For 7 crystals that contain phosphorus we collect here the densities, obtained from calculations with PBE in the unnamed plane-wave code. It should be kept in mind that the mean atomic mass follows from the formula alone and is not a computed result.

| crystal | structure | density (g/cm³) | mean atomic mass (u) |
|---|---|---|---|
| TiP2O7 | P2_1 | 2.7 | 22.2 |
| AsPO5 | Cc | 2.9 | 26.6 |
| ZnSiP2 | Ama2 | 3.3 | 38.9 |
| Fe3Ni3P4Cl4 | Imm2 | 4.5 | 43.5 |
| AlIn5P3N3 | P31m | 5.1 | 61.3 |
| LaTaP2F2 | R-3m | 6.0 | 70.0 |
| Ta2Nb3P5 | R-3m | 8.1 | 79.5 |

The crystals line up in the same sequence whether one sorts them by density or by mean atomic mass.